For 7 point defects in crystals that contain potassium, we calculated the maximum atomic spin moment and gap between filled and empty levels with LAK, using VASP 6.6.1. The results are collected in the table below. We used structures that had previously been relaxed with PBE.

| crystal | crystal structure | defect | max. spin moment of an atom (μB) | gap between filled and empty levels (eV) |
|---|---|---|---|---|
| K2HCl | R-3m | K vacancy, cell of 27 atoms | 0.089 | 0.000 |
| KNaSb2O6 | R3 | Na vacancy, cell of 39 atoms | 0.067 | 0.000 |
| KBiS2 | R-3m | Bi vacancy, cell of 27 atoms | 0.147 | 0.000 |
| KNaTiF6 | F-43m | Ba-doped, cell of 36 atoms | 0.241 | 0.000 |
| KAuCl4 | P2_1/c | Pt-doped, cell of 24 atoms | 0.633 | 0.321 |
| K2Te | Immm | Bi-doped, +1% biaxial strain in the (110) plane, cell of 24 atoms | 0.494 | 0.494 |
| KLiTa2O6 | Pmm2 | Ta vacancy, cell of 29 atoms | 0.450 | 0.934 |

Of all the entries, Pt-doped KAuCl4 reaches the largest maximum atomic spin moment (0.633 μB), while the Na vacancy in KNaSb2O6 has the smallest maximum atomic spin moment (0.067 μB). Broadly, where the maximum atomic spin moment is larger, the gap between filled and empty levels is larger too. Pt-doped KAuCl4 and the Ta vacancy in KLiTa2O6 run against this pattern. Pt-doped KAuCl4 has the larger maximum atomic spin moment (0.633 μB vs. 0.450 μB), and still its gap between filled and empty levels, 0.321 eV, is smaller than the 0.934 eV found for the Ta vacancy in KLiTa2O6.